**Maximum gap near the Fermi level and maximum shift of a host atom of point defects in crystals that contain scandium from calculation**

We calculated the maximum gap near the Fermi level and maximum shift of a host atom of 10 point defects in crystals that contain scandium with PBE in the unnamed code, and the table collects the results.

| crystal | crystal structure | defect | max. gap near the Fermi level (eV) | max. shift of a host atom (Å) |
|---|---|---|---|---|
| ScAl3C3 | P6_3/mmc | Sc vacancy, cell of 55 atoms | 0.23 | 0.3 |
| ScGa3C3 | P6_3/mmc | H interstitial, cell of 57 atoms | 0.39 | 0.1 |
| Sc5InN6 | P2/m | In-on-Sc antisite (site 2 of 3), cell of 24 atoms | 0.75 | 0.1 |
| ScInCdO4 | R3m | Sc interstitial, cell of 29 atoms | 1.49 | 2.1 |
| Sc2P3H3O9 | P6_3/m | H vacancy, cell of 33 atoms | 1.74 | 0.0 |
| ScInSiGeO7 | P1 | Li interstitial, cell of 34 atoms | 2.89 | 0.5 |
| Sc2ZnGeO6 | R3 | Zn-on-Sc antisite (site 1 of 2), cell of 40 atoms | 3.07 | 0.2 |
| Sc2O3 | C2/m | Sc vacancy (site 1 of 3), cell of 29 atoms | 3.10 | 0.3 |
| ScAlMgO4 | R3m | Al-on-Sc antisite, cell of 28 atoms | 3.60 | 0.1 |
| Sc3GaO6 | R-3 | Sc-on-Ga antisite, cell of 40 atoms | 4.13 | 0.1 |

The maximum gap near the Fermi level does not follow the maximum shift of a host atom in any clear way here. The Sc interstitial in ScInCdO4 has the largest maximum shift of a host atom in the table, 2.1 Å, and the H vacancy in Sc2P3H3O9 the smallest, 0.0 Å. A mean maximum shift of a host atom of 0.9 Å holds for the 3 crystals that contain indium, against 0.2 Å for the rest.